The table below lists ionisation energy, minimum direct gap and electron affinity for 10 films with (11-20) faces, all calculated with AM05 in SIESTA. The structures used here were relaxed with PBEsol first.

| crystal | crystal structure | film | ionisation energy (eV) | minimum direct gap (eV) | electron affinity (eV) |
|---|---|---|---|---|---|
| In2AsN(11-20) | P3m1 | 3.9 Å | 4.956 | 1.575 | 3.39 |
| SrZn2Sb2(11-20) | P-3m1 | 9.0 Å | 3.549 | 1.035 | 2.63 |
| AlInP2(11-20) | R3m | 4.0 Å | 5.523 | 2.161 | 3.48 |
| AlAs(11-20) | wurtzite | 10.0 Å | 5.285 | 1.741 | 3.72 |
| ScInN2(11-20) | P3m1 | 5.3 Å | 4.190 | 1.260 | 3.17 |
| InGaZnO4(11-20) | R3m | 5.0 Å | 5.652 | 1.290 | 4.42 |
| Al2O3(11-20) | R3m | 4.5 Å | 6.403 | 3.074 | 3.54 |
| ZnHgS2(11-20) | P3m1 | 3.9 Å | 6.093 | 2.669 | 3.42 |
| GaIn2Sb3(11-20) | P3m1 | 4.5 Å | 4.691 | 1.448 | 3.51 |
| Ge3TeSeS(11-20) | P3m1 | 5.9 Å | 4.742 | 0.831 | 4.11 |

The minimum direct gap of Al2O3(11-20) is largest in the table at 3.074 eV, while that of Ge3TeSeS(11-20) is smallest at 0.831 eV. Roughly speaking, minimum direct gap follows ionisation energy: a higher ionisation energy mostly goes with a larger minimum direct gap. Not every pair follows it. For InGaZnO4(11-20) the ionisation energy is 5.652 eV and for In2AsN(11-20) it is 4.956 eV, but the minimum direct gap of InGaZnO4(11-20) (1.290 eV) is smaller than that of In2AsN(11-20) (1.575 eV). The 3 crystals that contain aluminium have a mean minimum direct gap of 2.325 eV. For the others the mean is 1.444 eV.